The table lists the band gaps of 8 crystals of space group P6_3mc, calculated with PBEsol+SOC in GPAW 26.7.0. The calculations used structures that had previously been relaxed with PBEsol. Unlike the other columns, the mean atomic mass was not calculated but taken from the formula.

| crystal | mean atomic mass (u) | band gap (eV) |
|---|---|---|
| TaC | 96.48 | 0.00 |
| KSnSb | 93.19 | 0.17 |
| VGaC2 | 36.17 | 0.34 |
| KSnAs | 77.58 | 0.34 |
| TaGaC2 | 68.67 | 0.40 |
| ZrSi2C3 | 30.57 | 0.56 |
| KSnP | 62.93 | 0.86 |
| TiSi2C3 | 23.34 | 1.09 |

The band gap is largest for TiSi2C3 and smallest for TaC. A larger band gap generally goes with a lower mean atomic mass, although not in every case. A departure from this pattern appears for TaGaC2 and VGaC2. The band gap is larger for TaGaC2 (0.40 eV) than for VGaC2 (0.34 eV), yet the mean atomic mass is higher for TaGaC2 (68.67 u) than for VGaC2 (36.17 u). In the series KSnP 0.86 eV, KSnAs 0.34 eV, KSnSb 0.17 eV, one element moves down a group of the periodic table, and the band gap falls at each step.